Calculated maximum shift of a host atom, gap between filled and empty levels, defect formation energy and outward shift of the neighbours of point defects in crystals that contain tungsten

The table lists the maximum shift of a host atom, gap between filled and empty levels, defect formation energy and outward shift of the neighbours of 9 point defects in crystals that contain tungsten. All values were calculated with PBE in VASP 6.6.1.

| crystal | crystal structure | defect | max. shift of a host atom (Å) | gap between filled and empty levels (eV) | defect formation energy (eV) | mean outward shift of neighbours (Å) |
|---|---|---|---|---|---|---|
| WTeO6 | R-3 | W-on-Te antisite, +1% biaxial strain in the (0001) plane, cell of 32 atoms | 0.1 | 1.58 | -5.4 | -0.02 |
| WSeS | – | Se vacancy, sheet, cell of 35 atoms | 0.2 | 1.26 | 2.1 | -0.04 |
| WO3 | P-42_1m | W vacancy, cell of 31 atoms | 1.6 | 0.47 | 12.4 | -0.28 |
| MgZnW2O8 | P2 | W vacancy (site 2 of 2), cell of 23 atoms | 1.7 | 0.41 | 12.6 | -0.20 |
| WMoO6 | P4mm | Mo-on-W antisite, cell of 32 atoms | 0.0 | 0.09 | 0.8 | -0.01 |
| BaSrMgWO6 | F-43m | Sr-on-W antisite, cell of 40 atoms | 0.7 | 0.04 | 10.9 | 0.26 |
| WTe2 | – | W-on-Te antisite, sheet, cell of 36 atoms | 0.2 | 0.00 | 4.7 | 0.22 |
| HfWO5 | Pmma | O vacancy (site 4 of 4), cell of 27 atoms | 0.1 | 0.00 | 4.9 | 0.04 |
| WMo2Se4S2 | – | W-on-Se antisite (next to 1 Mo and 2 W), sheet, cell of 27 atoms | 0.1 | 0.00 | 6.2 | 0.02 |

At one end of the outward shift of the neighbours column stands the Sr-on-W antisite in BaSrMgWO6 with 0.26 Å. At the other end stands the W vacancy in WO3 with -0.28 Å. There is a broad trend in the table. A larger gap between filled and empty levels tends to go with a smaller outward shift of the neighbours, though not in every case. Not every crystal fits. The W-on-Te antisite in WTeO6 has the larger gap between filled and empty levels (1.58 eV, against 0.47 eV for the W vacancy in WO3) but the larger outward shift of the neighbours (-0.02 Å, against -0.28 Å). Each defect is neutral, and its energy assumes that atoms are exchanged with the pure elements.